The table below lists the maximum zone-centre phonon frequency without LO shift, minimum direct gap and density of 8 crystals that contain sulfur, as calculated with PBEsol in the unnamed code.

| crystal | structure | max. phonon at Γ, no LO shift (cm⁻¹) | minimum direct gap (eV) | density (g/cm³) |
|---|---|---|---|---|
| CuCSN | P6_3mc | 2167.16 | 2.3 | 3.041 |
| NaTaSO2 | P4/mmm | 499.07 | 1.4 | 5.863 |
| LiTaS3 | R3c | 459.22 | 0.6 | 5.100 |
| Li3BiS3 | R3c | 435.14 | 2.7 | 4.054 |
| Zn2CdS3 | Imm2 | 326.79 | 1.6 | 4.499 |
| InBiS3 | R3c | 302.05 | 1.4 | 5.703 |
| Zn6Te3SeS2 | P31m | 301.34 | 0.3 | 5.302 |
| Pb6Te2Se3S | P3m1 | 195.35 | 0.3 | 8.286 |

- At the upper end of the range of densities stands Pb6Te2Se3S with 8.286 g/cm³, and at the lower end CuCSN with 3.041 g/cm³.
- A larger minimum direct gap is usually accompanied by a lower density in this table.
- Not every pair follows the trend. NaTaSO2, whose minimum direct gap is larger than that of Zn6Te3SeS2 (1.4 eV versus 0.3 eV), has a density of 5.863 g/cm³, which is higher than the 5.302 g/cm³ found for Zn6Te3SeS2.